**The Young's modulus, Poisson's ratio, maximum zone-centre phonon frequency without LO shift and longitudinal speed of sound of crystals that contain zirconium**

For 13 crystals that contain zirconium, the table shows the Young's modulus, Poisson's ratio, maximum zone-centre phonon frequency without LO shift and longitudinal speed of sound. These were obtained from PBE calculations in VASP.

```
crystal             Young's modulus (GPa)  Poisson's ratio  max. phonon at Γ, no LO shift (cm⁻¹)  longitudinal speed of sound (km/s)
Ba2ZrHfO6 (P4/mmm)                    241            0.241                                750.26                                6.31
ZrHf3O8 (P1)                          247            0.294                                743.99                                6.07
Zr2HfN3 (I4/mmm)                      382            0.251                                495.53                                7.02
Zr3Ru2WSi3 (Amm2)                     271            0.263                                400.92                                6.29
ZrNbN2 (P4/mmm)                       363            0.281                                507.27                                7.77
ZrAlB4 (Pmmm)                         333            0.243                                933.02                                9.14
Ca2ZrPbO6 (P4/mmm)                    169            0.294                                782.67                                6.45
ZrWC2 (Pmm2)                          252            0.336                                617.59                                6.06
BaZrAg2Te4 (Cmm2)                      22            0.295                                232.91                                2.32
Zr3GeO8 (Cmmm)                        250            0.286                                755.64                                7.78
ZrZn3 (Fm-3m)                          79            0.364                                202.96                                4.33
ZrSiS (P4/nmm)                        210            0.223                                343.29                                7.01
ZrTiPd2Sn2 (P-4m2)                    135            0.310                                214.84                                4.89
```

The table shows a link between the two properties. A higher longitudinal speed of sound mostly comes with a higher maximum zone-centre phonon frequency without LO shift. The tendency fails for ZrSiS and ZrHf3O8. Of the two, ZrSiS has the higher longitudinal speed of sound, with 7.01 km/s against 6.07 km/s. But the maximum zone-centre phonon frequency without LO shift of ZrSiS is lower: 343.29 cm⁻¹ against 743.99 cm⁻¹. The mean maximum zone-centre phonon frequency without LO shift is 758.14 cm⁻¹ for the 4 crystals that contain oxygen. It is 438.70 cm⁻¹ for the remaining crystals. The maximum zone-centre phonon frequency without LO shift ranges from 202.96 cm⁻¹ for ZrZn3 to 933.02 cm⁻¹ for ZrAlB4.